### Crystals that contain selenium and their elastic constant C13, density, elastic constant C12 and minimum optical phonon frequency

The calculations cover 12 crystals that contain selenium. They were run with PET-OMAD-S in UPET. The table collects the resulting elastic constant C13, density, elastic constant C12 and minimum optical phonon frequency.

| crystal | C13 (GPa) | density (g/cm³) | C12 (GPa) | min. optical phonon at Γ (cm⁻¹) |
|---|---|---|---|---|
| Hf2Ge2SeS (P4mm) | 74 | 9.6 | 97 | 87.17 |
| MgAl2Se2S2 (I4_1md) | 63 | 3.5 | 52 | 92.86 |
| Cd7SeS6 (R3m) | 43 | 5.0 | 48 | 20.41 |
| InCd2AgSe4 (I-42m) | 45 | 5.7 | 46 | 37.45 |
| Cd6TeSe2S3 (P31m) | 39 | 5.4 | 45 | 34.41 |
| MgBeSe2 (P3m1) | 31 | 3.7 | 40 | 71.10 |
| MgZn2TeSe2 (P3m1) | 33 | 4.8 | 37 | 37.60 |
| MgPb2SeS2 (P3m1) | 43 | 6.8 | 33 | 47.69 |
| Ti4SeS7 (R3m) | 26 | 3.6 | 31 | 96.42 |
| NaInSe2 (R-3m) | 24 | 5.2 | 30 | 92.90 |
| In3CuSb2Se2 (P-4m2) | 41 | 5.8 | 29 | 31.29 |
| Li2NbSbSe6 (R-3) | 37 | 5.4 | 19 | -35.47 |

The elastic constant C13 and the elastic constant C12 tend to go together. A higher elastic constant C13 mostly comes with a higher elastic constant C12. One exception is In3CuSb2Se2 against MgBeSe2. In3CuSb2Se2 has the higher elastic constant C13 (41 GPa against 31 GPa). Yet its elastic constant C12 is lower: 29 GPa against 40 GPa.

Likewise, compare Li2NbSbSe6 with Ti4SeS7. The elastic constant C13 of Li2NbSbSe6 is 37 GPa, and that of Ti4SeS7 is 26 GPa. The higher elastic constant C13 belongs to Li2NbSbSe6. The elastic constant C12 of Li2NbSbSe6 is nevertheless lower, with 19 GPa against 31 GPa. The mean elastic constant C13 is 48 GPa for the 6 crystals that contain sulfur. It is 35 GPa for the others.

A phonon frequency below zero appears in this table. This sign denotes an imaginary frequency. So the structure is not stable in this form.